## Computed densities of states near the Fermi level in crystals that contain molybdenum

We calculated the densities of states near the Fermi level of 18 crystals that contain molybdenum with WC in Elk and give the results in the table. Before these calculations, the structures had been relaxed with r2SCAN. The mean atomic mass is read off the formula, so it does not depend on the calculations.

| crystal | DOS within 0.2 eV of the Fermi level (states/eV per atom) | mean atomic mass (u) |
|---|---|---|
| AlMoN2 (P-3m1) | 0.288 | 37.7 |
| TiMoSi4 (P4/mmm) | 0.335 | 42.7 |
| TiMoN2 (P-3m1) | 0.319 | 43.0 |
| TiMoSi2 (Pmm2) | 0.470 | 50.0 |
| NbMoSi4 (P4/mmm) | 0.247 | 50.2 |
| MoB (I4_1/amd) | 0.337 | 53.4 |
| Ti3MoSi2Ge2 (Pmm2) | 0.535 | 55.1 |
| WMoSi4 (P4/mmm) | 0.085 | 65.4 |
| HfMo2C3 (P-3m1) | 0.529 | 67.7 |
| TaNbMo2P4 (Pmm2) | 0.374 | 73.7 |
| NbMoAs4 (Cm) | 0.489 | 81.4 |
| Ta2MoC3 (P-3m1) | 0.423 | 82.3 |
| TaWMo2P4 (Pmm2) | 0.379 | 85.1 |
| NbMo (Cmmm) | 0.630 | 94.4 |
| NbMo2 (CdI2 type) | 0.546 | 94.9 |
| CuIrMo2 (Pmm2) | 0.698 | 111.9 |
| WMo3 (R-3m) | 0.581 | 117.9 |
| Pt3Mo (I4/mmm) | 0.776 | 170.3 |

No crystal here has a density of states near the Fermi level above that of Pt3Mo, which is 0.776 states/eV per atom, and none has one below that of WMoSi4, which is 0.085 states/eV per atom. Sorting by density of states near the Fermi level roughly sorts by mean atomic mass as well, in the same direction.

Compare Ti3MoSi2Ge2 and TaWMo2P4: the density of states near the Fermi level is 0.535 states/eV per atom for Ti3MoSi2Ge2 and 0.379 states/eV per atom for TaWMo2P4, while the mean atomic mass is 55.1 u and 85.1 u. So here the higher density of states near the Fermi level goes with the lower mean atomic mass. The tendency also breaks for TiMoSi4 and WMoSi4. The density of states near the Fermi level is higher for TiMoSi4 (0.335 states/eV per atom) than for WMoSi4 (0.085 states/eV per atom), yet the mean atomic mass is lower for TiMoSi4 (42.7 u) than for WMoSi4 (65.4 u). The 5 crystals that contain silicon have a mean density of states near the Fermi level of 0.334 states/eV per atom, the others one of 0.490 states/eV per atom.